# Films with (110) faces: work function, mean nearest-neighbour distance and surface energy

The table below lists the work function, mean nearest-neighbour distance and surface energy of 14 films with (110) faces, all calculated with LDA in SIESTA 5.4.2.

```
crystal	crystal structure	film	work function (eV)	mean nearest-neighbour distance (Å)	surface energy (J/m²)
AuPd(110)	P4/mmm	8.0 Å	5.7	2.7480	1.983
NbC(110)	zinc blende	3.4 Å	4.4	2.0055	2.541
AlNi(110)	CsCl type	12.1 Å	4.8	2.4204	2.054
Li2ZnGe(110)	F-43m	4.3 Å	3.2	2.5285	0.921
Ti2C(110)	Fd-3m	6.4 Å	3.7	2.0534	2.413
MgAu(110)	CsCl type	4.6 Å	3.8	2.7707	1.297
In(110)	bcc	7.9 Å	4.0	3.1799	0.462
PdSi(110)	P4/nmm	9.6 Å	5.0	2.4194	1.159
FeNi(110)	P4/mmm	8.7 Å	4.6	2.3986	3.350
MnNiSb(110)	half-Heusler	10.3 Å	4.5	2.4429	1.720
MnPtSb(110)	half-Heusler	11.0 Å	4.7	2.5888	1.437
CdS(110)	rock salt	9.5 Å	4.9	2.5984	0.958
Pd(110)	fcc	8.2 Å	5.1	2.6424	2.335
Sn(110)	fcc	3.4 Å	4.1	3.1219	0.601
```

Here the two properties run against each other: where the mean nearest-neighbour distance is larger, the surface energy is usually lower. An exception appears with Pd(110) and PdSi(110). Although Pd(110) has the larger mean nearest-neighbour distance (2.6424 Å against 2.4194 Å), its surface energy of 2.335 J/m² is higher than the 1.159 J/m² of PdSi(110). Likewise, compare AuPd(110) with Li2ZnGe(110). Although AuPd(110) has the larger mean nearest-neighbour distance of the two (2.7480 Å against 2.5285 Å), its surface energy is higher (1.983 J/m² against 0.921 J/m²). The largest mean nearest-neighbour distance in the table belongs to In(110) (3.1799 Å). The smallest belongs to NbC(110) (2.0055 Å). Look at PdSi(110) next to FeNi(110): a mean nearest-neighbour distance of 2.4194 Å against 2.3986 Å is hardly a difference, but a surface energy of 1.159 J/m² against 3.350 J/m² clearly is.